Crystals that contain cobalt: calculated volume per atom, formation energy, density and density of states near the Fermi level

Calculations with PBEsol, run in Quantum ESPRESSO, gave the volume per atom, formation energy, density and density of states near the Fermi level of 17 crystals that contain cobalt, which are listed in the table.

| crystal | structure | volume per atom (Å³) | formation energy (eV/atom) | density (g/cm³) | DOS within 0.2 eV of the Fermi level (states/eV per atom) |
|---|---|---|---|---|---|
| AlCo2CuO4 | C2/m | 9.8 | -1.09 | 5.744 | 0.3 |
| LiCo2Ge | Heusler | 10.5 | -0.23 | 7.802 | 0.6 |
| MnCr2Co | P3m1 | 10.7 | 0.17 | 8.456 | 1.4 |
| CoCu | R-3m | 10.8 | 0.15 | 9.383 | 0.9 |
| CoCu | Pmmn | 10.8 | 0.12 | 9.382 | 0.9 |
| Al2CoCu | Pmn2_1 | 12.2 | -0.32 | 6.019 | 0.5 |
| TiCoNiRu | F-43m | 12.5 | -0.16 | 8.883 | 0.8 |
| TaCoNiSi2 | I-4m2 | 12.5 | -0.54 | 9.453 | 0.6 |
| NbCo2Ru | P4/mmm | 12.5 | -0.16 | 10.347 | 1.0 |
| Ti2MnCo | P4/mmm | 12.6 | -0.42 | 6.925 | 0.5 |
| Ti2AlCo2Ir | Amm2 | 13.1 | -0.49 | 9.140 | 0.7 |
| Al6CoNi3 | P3m1 | 13.4 | -0.57 | 4.906 | 0.4 |
| Al3CoCu | P3m1 | 13.8 | -0.40 | 4.902 | 0.3 |
| LaCo5 | P6/mmm | 13.9 | 0.03 | 8.661 | 1.5 |
| CoPdPt2Si2Ge2 | I4mm | 14.1 | -0.45 | 11.146 | 0.2 |
| HfGa2Co2 | I4/mmm | 14.2 | -0.29 | 10.178 | 0.5 |
| CoPdGe2 | Pmn2_1 | 14.3 | -0.34 | 9.043 | 0.4 |

Of the crystals in the table, LaCo5 had the highest density of states near the Fermi level, at 1.5 states/eV per atom, and CoPdPt2Si2Ge2 the lowest density of states near the Fermi level, at 0.2 states/eV per atom. A higher formation energy tended to go with a higher density of states near the Fermi level in this set. CoPdGe2 did not follow this tendency. Its formation energy was higher than that of TaCoNiSi2 (-0.34 eV/atom against -0.54 eV/atom), yet its density of states near the Fermi level was lower, at 0.4 states/eV per atom against 0.6 states/eV per atom.